## Calculated band gap, electron affinity and ionisation energy for films that contain selenium

The table below lists the band gap, electron affinity and ionisation energy of 9 films that contain selenium, calculated with PBE in SIESTA. Structural relaxation was done separately with r2SCAN, and the relaxed structures were used as input.

| crystal | crystal structure | film | band gap (eV) | electron affinity (eV) | ionisation energy (eV) |
|---|---|---|---|---|---|
| ZnCdSeS(11-20) | R3m | 8.0 Å | 1.94 | 3.93 | 5.87 |
| Zn2SeS(11-20) | P3m1 | 9.7 Å | 2.56 | 3.21 | 5.77 |
| Cd2HgSeS2(010) | Cm | 6.2 Å | 1.61 | 4.06 | 5.67 |
| Zn5Te4Se(11-20) | R3m | 6.4 Å | 1.85 | 3.47 | 5.33 |
| Zn5TeSe2S2(100) | Imm2 | 4.0 Å | 2.33 | 2.74 | 5.07 |
| InCuSeS(010) | Cc | 8.0 Å | 0.89 | 4.08 | 4.97 |
| SnPbSe2(11-20) | R-3m | 8.7 Å | 0.98 | 3.48 | 4.46 |
| RbBSe3(001) | P2_1/c | 8.9 Å | 1.71 | 2.58 | 4.29 |
| BaSe2(010) | C2/c | 7.2 Å | 0.76 | 2.73 | 3.50 |

On the whole, ionisation energy increases along with band gap: where the band gap is larger, the ionisation energy is usually higher too. Exceptions exist, such as Zn5TeSe2S2(100) compared with Cd2HgSeS2(010). The band gap of Zn5TeSe2S2(100) (2.33 eV) is larger than that of Cd2HgSeS2(010) (1.61 eV), but its ionisation energy (5.07 eV) is lower than 5.67 eV. A further exception is found for RbBSe3(001) and InCuSeS(010): RbBSe3(001) has the larger band gap of the two (1.71 eV against 0.89 eV), yet its ionisation energy is lower (4.29 eV against 4.97 eV).